**Point defects in crystals that contain cadmium, maximum shift of a host atom, outward shift of the neighbours and defect formation energy from calculation**

The maximum shift of a host atom, outward shift of the neighbours and defect formation energy of 8 point defects in crystals that contain cadmium were calculated with PBEsol in Quantum ESPRESSO 7.5 and are tabulated below.

```
crystal,crystal structure,defect,max. shift of a host atom (Å),mean outward shift of neighbours (Å),defect formation energy (eV)
ZnCdSe2,R3m,"Cd vacancy, cell of 27 atoms",0.4,-0.292,2.9
ScCd3,P6_3/mmc,"Sc vacancy, cell of 23 atoms",0.1,-0.066,0.6
Cd6TeS5,P3m1,"Cd vacancy (site 3 of 6), cell of 35 atoms",0.2,-0.068,3.7
CdAg,CsCl type,"Cd vacancy, cell of 31 atoms",0.1,-0.116,1.0
CdO,wurtzite,"Cd vacancy, −1% biaxial strain in the (0001) plane, cell of 35 atoms",0.9,0.327,4.9
Cd2SeS,P4/mmm,"S-on-Se antisite, cell of 32 atoms",0.1,-0.054,-0.2
Cd3Hg3Se4S2,P3m1,"Hg vacancy (site 1 of 3), cell of 35 atoms",0.3,-0.072,2.5
Cd3Se2S,P-3m1,"Se-on-S antisite, cell of 24 atoms",0.1,0.050,0.2
```

Defect formation energy and maximum shift of a host atom tend to rise together, a higher defect formation energy mostly going with a larger maximum shift of a host atom. The tendency does not hold for the Cd vacancy in Cd6TeS5 and the Cd vacancy in ZnCdSe2: the defect formation energy of the Cd vacancy in Cd6TeS5 is higher (3.7 eV against 2.9 eV), while its maximum shift of a host atom is smaller (0.2 Å against 0.4 Å). Each defect is neutral, and its energy assumes that atoms are exchanged with the pure elements.